## Calculated maximum zone-centre phonon frequency without LO shift, mean nearest-neighbour distance and minimum optical phonon frequency of crystals of four elements

Listed here are 18 crystals of four elements with their maximum zone-centre phonon frequency without LO shift, mean nearest-neighbour distance and minimum optical phonon frequency. All values were calculated with PET-OMAD-S in UPET 0.3.1.

```
crystal,structure,"max. phonon at Γ, no LO shift (cm⁻¹)",mean nearest-neighbour distance (Å),min. optical phonon at Γ (cm⁻¹)
K2TaPO6,Fm-3m,873.28,1.9503,200.23
YAlInN3,C2/m,709.69,2.1450,-244.60
Al4Ga2Sb5N,P3m1,699.97,2.4695,-127.50
GaInSbN,Pm,696.35,2.1626,40.81
Li3Zr2Ir3B,R3m,659.89,2.2166,78.31
In2CoAg3O6,C2/m,589.67,1.9976,50.94
AlIn2BAs4,Cm,524.38,2.3200,36.96
TaNb2VS10,Cm,496.13,2.3076,-101.30
HfZnCu2S4,I-4,373.49,2.2991,67.09
LiCuRhBi,F-43m,335.22,2.7290,93.03
Li4CdPdPb2,R3m,317.82,2.7682,35.64
Ba2AuSbS4,Pmmm,297.94,2.7160,-90.88
Zn4TeSe2S,I-4,284.22,2.4043,63.87
Ti2TaPd3Ge3,Amm2,267.00,2.5388,87.19
Cs2GeSnCl6,P4/mmm,234.06,2.8599,-130.37
Ga3In3Sb5As,Cm,230.72,2.6312,33.20
Hg3TeSeS,Imm2,218.09,2.6401,11.32
La2ZnPtGe2,P-6m2,215.76,2.7189,44.45
```

There is a tendency for the mean nearest-neighbour distance to be smaller where the maximum zone-centre phonon frequency without LO shift is higher. One case against the tendency: Li4CdPdPb2, with a higher maximum zone-centre phonon frequency without LO shift than Ga3In3Sb5As (317.82 cm⁻¹ against 230.72 cm⁻¹), has a mean nearest-neighbour distance of 2.7682 Å, which is larger than the 2.6312 Å of Ga3In3Sb5As. Among these crystals, the largest mean nearest-neighbour distance belongs to Cs2GeSnCl6, at 2.8599 Å, and the smallest to K2TaPO6, at 1.9503 Å.

A negative value in the frequency columns marks an imaginary frequency. Such a value shows that the structure, in this form, is not stable.